We calculated gap between filled and empty levels and maximum atomic spin moment for 8 point defects in crystals that contain fluorine. The runs used PBEsol in CP2K 2026.2. Results are in the table. The crystal structures were relaxed beforehand with r2SCAN.

```json
[
  {"crystal": "CaF2", "crystal structure": "fluorite", "defect": "Pd-doped, cell of 24 atoms", "gap between filled and empty levels (eV)": 0.989, "max. spin moment of an atom (μB)": 1.5},
  {"crystal": "LiF", "crystal structure": "wurtzite", "defect": "O-doped, cell of 36 atoms", "gap between filled and empty levels (eV)": 0.884, "max. spin moment of an atom (μB)": 0.9},
  {"crystal": "Cs2NaYF6", "crystal structure": "Fm-3m", "defect": "8.33% S", "gap between filled and empty levels (eV)": 0.134, "max. spin moment of an atom (μB)": 1.0},
  {"crystal": "SrClF", "crystal structure": "P4/nmm", "defect": "Te-doped, cell of 24 atoms", "gap between filled and empty levels (eV)": 0.000, "max. spin moment of an atom (μB)": 0.8},
  {"crystal": "SrCa3F8", "crystal structure": "Pm-3m", "defect": "12.5% O", "gap between filled and empty levels (eV)": 0.297, "max. spin moment of an atom (μB)": 0.9},
  {"crystal": "BaAlBO3F2", "crystal structure": "P-62c", "defect": "Ba vacancy, cell of 47 atoms", "gap between filled and empty levels (eV)": 0.000, "max. spin moment of an atom (μB)": 0.2},
  {"crystal": "SrF2", "crystal structure": "fluorite", "defect": "Se-doped, cell of 24 atoms", "gap between filled and empty levels (eV)": 0.000, "max. spin moment of an atom (μB)": 0.9},
  {"crystal": "RbCdF3", "crystal structure": "cubic perovskite", "defect": "Cd vacancy, cell of 39 atoms", "gap between filled and empty levels (eV)": 0.000, "max. spin moment of an atom (μB)": 0.0}
]
```

The trend is positive. Crystals whose maximum atomic spin moment is larger usually show a larger gap between filled and empty levels. Cs2NaYF6 with 8.33% S and O-doped LiF go against this. Cs2NaYF6 with 8.33% S has the larger maximum atomic spin moment (1.0 μB against 0.9 μB), yet its gap between filled and empty levels is smaller: 0.134 eV against 0.884 eV.